### Calculated minimum direct gap, ionisation energy, surface energy and mean nearest-neighbour distance of films with (010) faces

The table lists the calculated minimum direct gap, ionisation energy, surface energy and mean nearest-neighbour distance of 12 films with (010) faces. All values were obtained with PBEsol in VASP.

```json
[
  {"crystal": "InBr(010)", "crystal structure": "Cmcm", "film": "12.1 Å", "minimum direct gap (eV)": 1.4, "ionisation energy (eV)": 4.3, "surface energy (J/m²)": 0.12, "mean nearest-neighbour distance (Å)": 2.98},
  {"crystal": "HgPb3Te3Se(010)", "crystal structure": "Amm2", "film": "6.1 Å", "minimum direct gap (eV)": 0.8, "ionisation energy (eV)": 4.5, "surface energy (J/m²)": 0.44, "mean nearest-neighbour distance (Å)": 2.82},
  {"crystal": "MgPbS2(010)", "crystal structure": "Pmmn", "film": "11.4 Å", "minimum direct gap (eV)": 1.8, "ionisation energy (eV)": 4.5, "surface energy (J/m²)": 0.17, "mean nearest-neighbour distance (Å)": 2.61},
  {"crystal": "Al2BAs3(010)", "crystal structure": "Imm2", "film": "17.1 Å", "minimum direct gap (eV)": 0.7, "ionisation energy (eV)": 4.6, "surface energy (J/m²)": 1.03, "mean nearest-neighbour distance (Å)": 2.22},
  {"crystal": "In2SbAs(010)", "crystal structure": "Cm", "film": "6.7 Å", "minimum direct gap (eV)": 0.5, "ionisation energy (eV)": 4.8, "surface energy (J/m²)": 0.51, "mean nearest-neighbour distance (Å)": 2.68},
  {"crystal": "GaIn2As3(010)", "crystal structure": "Cc", "film": "12.6 Å", "minimum direct gap (eV)": 0.7, "ionisation energy (eV)": 4.9, "surface energy (J/m²)": 0.59, "mean nearest-neighbour distance (Å)": 2.51},
  {"crystal": "Cd3TeSeS(010)", "crystal structure": "Cm", "film": "6.5 Å", "minimum direct gap (eV)": 1.6, "ionisation energy (eV)": 5.6, "surface energy (J/m²)": 0.34, "mean nearest-neighbour distance (Å)": 2.56},
  {"crystal": "NaNO2(010)", "crystal structure": "Imm2", "film": "8.1 Å", "minimum direct gap (eV)": 1.8, "ionisation energy (eV)": 6.2, "surface energy (J/m²)": 0.35, "mean nearest-neighbour distance (Å)": 1.55},
  {"crystal": "ZrO2(010)", "crystal structure": "Pnma", "film": "3.4 Å", "minimum direct gap (eV)": 4.4, "ionisation energy (eV)": 7.2, "surface energy (J/m²)": 1.00, "mean nearest-neighbour distance (Å)": 1.96},
  {"crystal": "V2CdO6(010)", "crystal structure": "C2/m", "film": "7.2 Å", "minimum direct gap (eV)": 2.8, "ionisation energy (eV)": 7.5, "surface energy (J/m²)": 0.51, "mean nearest-neighbour distance (Å)": 1.74},
  {"crystal": "MgV2O6(010)", "crystal structure": "C2/m", "film": "6.9 Å", "minimum direct gap (eV)": 2.7, "ionisation energy (eV)": 7.6, "surface energy (J/m²)": 0.50, "mean nearest-neighbour distance (Å)": 1.72},
  {"crystal": "HfTiO4(010)", "crystal structure": "Pc", "film": "5.3 Å", "minimum direct gap (eV)": 3.8, "ionisation energy (eV)": 8.0, "surface energy (J/m²)": 0.68, "mean nearest-neighbour distance (Å)": 1.87}
]
```

In most cases, a higher ionisation energy goes with a smaller mean nearest-neighbour distance. The tendency does not hold for HfTiO4(010) compared with NaNO2(010). Although the ionisation energy of HfTiO4(010) is higher, at 8.0 eV against 6.2 eV, its mean nearest-neighbour distance of 1.87 Å is larger than the 1.55 Å of NaNO2(010). InBr(010) shows the largest mean nearest-neighbour distance in the table, 2.98 Å. The smallest mean nearest-neighbour distance, 1.55 Å, belongs to NaNO2(010).